The mean nearest-neighbour distance, formation energy and density of 10 crystals that contain nitrogen are shown below. They were computed with UPET at the PET-MAD-S 1.6 level. The mean atomic mass comes from the formula alone, not from the calculations.

```
crystal     structure  mean atomic mass (u)  mean nearest-neighbour distance (Å)  formation energy (eV/atom)  density (g/cm³)
TiWN             P31m                 81.90                               2.0680                     -0.9460            11.31
Y2In3BN6           Cm                 51.43                               2.0028                     -0.5721             5.86
CsZn4AsN2      P4/mmm                 62.17                               2.3057                     -0.0698             5.97
ZrWN2           P-6m2                 75.77                               2.1070                     -0.8582             9.89
Al3InN4            Cm                 31.47                               1.9191                     -1.1935             4.50
ScV2BrN2        P-6m2                 42.46                               2.0915                     -1.1100             5.48
Al5InN6          P2/m                 27.81                               2.0340                     -1.1209             5.12
Li7AgAuN3         R3m                 32.95                               2.0429                     -0.3538             4.73
Sc3Al2GaN6       Amm2                 28.55                               1.9751                     -1.5597             4.01
Al3BN4          P-43m                 18.47                               1.7352                     -1.3339             3.34
```

Most crystals with a higher density also show a larger mean nearest-neighbour distance. TiWN goes against this tendency when set beside CsZn4AsN2. Its density is higher (11.31 g/cm³ against 5.97 g/cm³). Its mean nearest-neighbour distance is smaller (2.0680 Å against 2.3057 Å).

The density of Y2In3BN6, 5.86 g/cm³, is higher than the 4.73 g/cm³ of Li7AgAuN3. Even so, the mean nearest-neighbour distance of Y2In3BN6 is smaller, at 2.0028 Å compared with 2.0429 Å for Li7AgAuN3. This is also an exception. Of the crystals in the table, CsZn4AsN2 has the largest mean nearest-neighbour distance, at 2.3057 Å. Al3BN4 has the smallest, at 1.7352 Å.